A table of mean nearest-neighbour distance, static permittivity, refractive index and birefringence for crystals that contain chlorine

Here we look at 6 crystals that contain chlorine. For each one, PBE calculations in VASP 6.6.1 gave the mean nearest-neighbour distance, static permittivity, refractive index and birefringence shown in the table.

| crystal | structure | mean nearest-neighbour distance (Å) | static relative permittivity | long-wavelength refractive index | birefringence, extraordinary less ordinary index |
|---|---|---|---|---|---|
| Ag4Br3Cl | Pm-3m | 2.8928 | 21.14 | 2.4 | 0.000 |
| NaCl | CsCl type | 3.0306 | 20.93 | 1.6 | 0.000 |
| Ag4BrCl3 | Pm-3m | 2.8346 | 17.97 | 2.3 | 0.000 |
| NaAgCl2 | R-3m | 2.8198 | 10.45 | 1.8 | -0.060 |
| SrHCl | P4/nmm | 2.7009 | 9.71 | 1.9 | -0.005 |
| NaCl | zinc blende | 2.7033 | 3.71 | 1.4 | 0.000 |

Compare the mean nearest-neighbour distance and static permittivity columns: a larger mean nearest-neighbour distance tends to go with a higher static permittivity. An exception is NaCl (CsCl type): its mean nearest-neighbour distance is larger than that of Ag4Br3Cl (3.0306 Å against 2.8928 Å), yet its static permittivity is lower (20.93 against 21.14). Start with the extremes: the mean nearest-neighbour distance is largest for NaCl (CsCl type), at 3.0306 Å, and smallest for SrHCl, at 2.7009 Å.